For this entry we calculated the distance to the site's neighbours, change in volume per atom and substitution energy of 10 point defects in crystals that contain silicon, using PBE as implemented in CP2K.

| crystal | crystal structure | defect | mean distance to neighbours (Å) | change in volume (%) | substitution energy (eV) |
|---|---|---|---|---|---|
| Si2GeC | P6_3mc | P-doped, cell of 32 atoms | 2.38 | 4.9 | -0.898 |
| Si4SnC5 | Cm | N-doped, cell of 30 atoms | 1.91 | -0.6 | -0.207 |
| SiGe4Sn3 | P3m1 | In-doped, cell of 32 atoms | 2.68 | 1.7 | -0.143 |
| SiGe5 | R3 | Ga-doped, cell of 24 atoms | 2.48 | 0.5 | -0.046 |
| PdRuSi4 | R-3m | Ga-doped, cell of 24 atoms | 2.73 | 0.9 | 0.074 |
| TiNiSi2 | P4/mmm | Sc-doped, cell of 32 atoms | 2.68 | 1.2 | 0.179 |
| SiGe3 | P6_3mc | B-doped, −1.6% biaxial strain in the (0001) plane, cell of 32 atoms | 2.13 | -1.3 | 0.395 |
| Si2Ge | P-3m1 | As-doped, −1.2% biaxial strain in the (0001) plane, cell of 54 atoms | 2.47 | 0.4 | 0.475 |
| SiGe | P-3m1 | Bi-doped, cell of 32 atoms | 2.67 | 2.7 | 1.647 |
| Si3Ge3N8 | P-6 | S-doped, cell of 28 atoms | 2.15 | 6.5 | 4.237 |

No crystal in the table has a substitution energy above that of S-doped Si3Ge3N8 (4.237 eV) or below that of P-doped Si2GeC (-0.898 eV). We see no clear connection between the change in volume per atom and the substitution energy in these crystals. The defect energies refer to neutral defects, with atoms exchanged with the pure elements.